**Table of volume per atom and Fermi velocity for crystals of the CsCl type**

Listed are 11 crystals of the CsCl type with their volume per atom and Fermi velocity, as calculated with r2SCAN+rVV10 in VASP. The mean atomic mass follows directly from the composition and is not a result of the calculations.

```
crystal  mean atomic mass (u)  volume per atom (Å³)  mean Fermi velocity (×10⁵ m/s)
LiMg                       16                  20.0                           9.628
ScNi                       52                  15.5                           6.547
FeNi                       57                  11.3                           3.182
ZrCu                       77                  17.1                           2.927
YCd                       101                  25.7                           4.265
YIn                       102                  26.1                           4.807
AgMo                      102                  16.3                           4.216
LaZn                      102                  26.0                           4.121
CdAg                      110                  18.4                          15.165
LaIn                      127                  30.6                           4.158
YTl                       147                  26.7                           4.359
```

A higher mean atomic mass tends to go with a larger volume per atom. Although the mean atomic mass of AgMo is higher than that of LiMg (102 u against 16 u), its volume per atom is smaller (16.3 Å³ against 20.0 Å³). The tendency likewise fails for CdAg and YCd, since CdAg combines the higher mean atomic mass, 110 u against 101 u, with a smaller volume per atom, 18.4 Å³ against 25.7 Å³.